### Films that contain germanium: computed work function, mean nearest-neighbour distance and density of states near the Fermi level

For 12 films that contain germanium we compute the work function, mean nearest-neighbour distance and density of states near the Fermi level with PBEsol in the unnamed plane-wave code. The table gives the values.

| crystal | crystal structure | film | work function (eV) | mean nearest-neighbour distance (Å) | DOS within 0.2 eV of the Fermi level (states/eV per atom) |
|---|---|---|---|---|---|
| PdPtGe2(010) | – | 7 Å, Pd at the surface | 4.663 | 2.4643 | 0.4 |
| ZrPtGe2(010) | Pmn2_1 | 12.4 Å | 3.796 | 2.5902 | 0.4 |
| NiGe(010) | Pnma | 8.6 Å | 4.754 | 2.3100 | 0.5 |
| NiPtSiGe(010) | P2_1/m | 7.1 Å | 4.815 | 2.3085 | 0.5 |
| Co3PtGe4(100) | – | 11 Å, Pt at the surface | 5.167 | 2.3605 | 0.5 |
| NiPd2IrGe2(100) | P4/nmm | 7.4 Å | 4.804 | 2.4180 | 0.5 |
| TiSiGe(110) | F222 | 8.4 Å | 4.058 | 2.5240 | 0.6 |
| Ni4SiGe(010) | – | 10 Å, Ge at the surface | 4.673 | 2.3046 | 0.6 |
| Ti2MoGe2(100) | P4/mbm | 13.2 Å | 4.308 | 2.5478 | 0.7 |
| Ti2SiGe(010) | P2_1/m | 7.3 Å | 4.014 | 2.4787 | 0.7 |
| Th3LuSi2Ge2(010) | – | 12 Å, Lu at the surface | 3.687 | 2.8294 | 0.9 |
| CoCuGe2(100) | Pmn2_1 | 3.5 Å | 4.709 | 2.3450 | 1.0 |

The table shows a tendency for the work function to decrease as the mean nearest-neighbour distance increases. A comparison of Co3PtGe4(100) and Ni4SiGe(010) runs against this tendency. Co3PtGe4(100) has the larger mean nearest-neighbour distance of the two (2.3605 Å against 2.3046 Å), while its work function (5.167 eV) is larger than that of Ni4SiGe(010) (4.673 eV). NiPd2IrGe2(100) and CoCuGe2(100) contradict the tendency too. The mean nearest-neighbour distance is 2.4180 Å for NiPd2IrGe2(100) and 2.3450 Å for CoCuGe2(100), so NiPd2IrGe2(100) has the larger mean nearest-neighbour distance, yet the work function of NiPd2IrGe2(100), at 4.804 eV, is larger than the value of 4.709 eV for CoCuGe2(100). Among the crystals, Th3LuSi2Ge2(010) reaches the largest mean nearest-neighbour distance with 2.8294 Å, while Ni4SiGe(010) shows the smallest mean nearest-neighbour distance with 2.3046 Å.